For 6 point defects in crystals that contain titanium, the table gives the gap between filled and empty levels and maximum atomic spin moment, as calculated with TPSS in VASP. The crystal structures were relaxed beforehand with r2SCAN.

\begin{tabular}{lrrrr}
\hline
crystal & crystal structure & defect & gap between filled and empty levels (eV) & max. spin moment of an atom (μB) \\
\hline
Ba3Ti2SnO9 & Cmm2 & 5.56\% N & 0.707 & 0.55 \\
TiO2 & P4\_2/mnm & Ti vacancy, cell of 23 atoms & 0.368 & 0.83 \\
HfTiO4 & Pc & H interstitial, cell of 25 atoms & 0.357 & 0.47 \\
ZrTi2Pb3O9 & Pm & 5.56\% N & 0.114 & 0.48 \\
TiSiC2 & R3m & As-doped, cell of 48 atoms & 0.000 & 0.13 \\
SrCaTi2O6 & I-42m & Ti vacancy, cell of 39 atoms & 0.000 & 0.38 \\
\hline
\end{tabular}

In most cases, the crystal with the larger gap between filled and empty levels also has the larger maximum atomic spin moment. This does not hold for Ba3Ti2SnO9 with 5.56% N and the Ti vacancy in TiO2. The gap between filled and empty levels of Ba3Ti2SnO9 with 5.56% N, 0.707 eV, exceeds the 0.368 eV of the Ti vacancy in TiO2, but the maximum atomic spin moment of Ba3Ti2SnO9 with 5.56% N is smaller: 0.55 μB against 0.83 μB. The Ti vacancy in TiO2 has the largest maximum atomic spin moment in the table, 0.83 μB, and As-doped TiSiC2 the smallest, 0.13 μB.